The table below gives the minimum direct gaps of 8 crystals that contain silicon, as calculated with SCAN in VASP. The crystal structures had been relaxed with PBEsol before these calculations were made. The column with the mean atomic mass is given by the formula alone and is not a calculated result.

```
crystal    structure  minimum direct gap (eV)  mean atomic mass (u)
Li8SiO6       P6_3cm                    5.205                  12.0
SiGeSn2O6         R3                    3.361                  43.4
Na2Si2Se5       Cmcm                    2.987                  55.2
WMo2Si6         C222                    0.759                  60.5
SiGe5N8        F-43m                    2.410                  35.9
SiGeO4        P2_1/c                    3.668                  27.5
HfSiO4          Cmmm                    2.319                  45.1
SiP2O7        P6_3/m                    6.741                  20.2
```

Of all crystals listed, SiP2O7 has the largest minimum direct gap, at 6.741 eV, and WMo2Si6 the smallest, at 0.759 eV. The mean atomic mass and the minimum direct gap broadly run in opposite directions: the crystals with a higher mean atomic mass mostly have a smaller minimum direct gap. An exception is seen with SiGeSn2O6 and SiGe5N8: SiGeSn2O6 has the higher mean atomic mass (43.4 u against 35.9 u), yet its minimum direct gap (3.361 eV) is larger than that of SiGe5N8 (2.410 eV).